### Computed maximum atomic spin moment, change in volume per atom, gap between filled and empty levels and distance to the site's neighbours for point defects in crystals that contain strontium

The 7 point defects in crystals that contain strontium in the table below were treated with r2SCAN+D3(BJ)-ATM in the unnamed plane-wave code, and their calculated maximum atomic spin moment, change in volume per atom, gap between filled and empty levels and distance to the site's neighbours are listed.

| crystal | crystal structure | defect | max. spin moment of an atom (μB) | change in volume (%) | gap between filled and empty levels (eV) | mean distance to neighbours (Å) |
|---|---|---|---|---|---|---|
| SrBi2O6 | P-31m | Ti-doped, cell of 27 atoms | 0.2 | -2.28 | 0.00 | 1.9702 |
| SrCu2SiS4 | I-42m | In-doped, cell of 32 atoms | 0.1 | 2.02 | 0.00 | 2.4098 |
| Sr2ZnMoO6 | I4/m | V-doped, cell of 40 atoms | 0.1 | -1.53 | 0.00 | 1.8783 |
| SrTiO3 | I4/mcm | Re-doped, cell of 40 atoms | 1.4 | 0.68 | 0.42 | 1.9748 |
| SrMoO4 | I4_1/a | Ti-doped, cell of 24 atoms | 0.7 | 0.48 | 0.64 | 1.8341 |
| Sr3V2O8 | R-3m | P-doped, cell of 52 atoms | 0.4 | 3.73 | 0.98 | 2.2103 |
| Sr3Al2O6 | I4/mmm | P-doped, cell of 44 atoms | 0.4 | 4.20 | 1.22 | 2.2294 |

Crystals with a larger gap between filled and empty levels generally have a larger change in volume per atom as well. The comparison of Ti-doped SrMoO4 with In-doped SrCu2SiS4 runs counter to this trend. Although Ti-doped SrMoO4 has the larger gap between filled and empty levels of the two (0.64 eV against 0.00 eV), its change in volume per atom is smaller (0.48 % against 2.02 %).